Calculated elastic constant C12, longitudinal speed of sound, Poisson's ratio and Debye temperature of crystals that contain silicon

Below are the elastic constant C12, longitudinal speed of sound, Poisson's ratio and Debye temperature of 13 crystals that contain silicon. None of these numbers comes from experiment. They were all calculated in MACE at the MACE-MPA-0 level.

| crystal | C12 (GPa) | longitudinal speed of sound (km/s) | Poisson's ratio | elastic Debye temperature (K) |
|---|---|---|---|---|
| SiSnSe4 (I-4) | 0.72 | 2.561 | 0.2374 | 159.0 |
| Ba5Si3 (I4/mcm) | 20.14 | 3.183 | 0.3048 | 168.4 |
| PtRhSi (half-Heusler) | 123.45 | 5.067 | 0.3316 | 343.8 |
| Ir3Si (Cu3Au type) | 275.33 | 5.332 | 0.3358 | 367.3 |
| Co5Ni2Si2Ge2 (P3m1) | 187.90 | 5.774 | 0.3515 | 405.9 |
| Si8SnC (R3m) | 54.36 | 6.384 | 0.3309 | 396.1 |
| Ti3Co3Si2Ge (P-6) | 121.80 | 6.765 | 0.3223 | 488.4 |
| ZrCo6Si6 (P6/mmm) | 131.41 | 7.273 | 0.2772 | 584.0 |
| Ti2TaSiC2 (P3m1) | 138.40 | 7.317 | 0.2318 | 618.3 |
| Mg2SiSnN4 (I-4) | 101.82 | 7.585 | 0.2759 | 601.0 |
| ZrNbSi2O8 (I-4m2) | 73.53 | 8.251 | 0.3087 | 647.5 |
| MgSiN2 (R3m) | 83.63 | 8.612 | 0.3091 | 676.1 |
| TiSi4C5 (R3m) | 133.24 | 10.375 | 0.2595 | 876.9 |

A rough rule holds in this set. A higher Debye temperature tends to come with a higher longitudinal speed of sound. Treat it as a tendency only. Here is a case that breaks the rule. Co5Ni2Si2Ge2 has a Debye temperature of 405.9 K, Si8SnC one of 396.1 K. So the Debye temperature is higher for Co5Ni2Si2Ge2. Its longitudinal speed of sound is 5.774 km/s, though, and that is lower than 6.384 km/s for Si8SnC. The mean longitudinal speed of sound is 8.152 km/s for the 3 crystals that contain titanium. It is 6.002 km/s for the others in the table.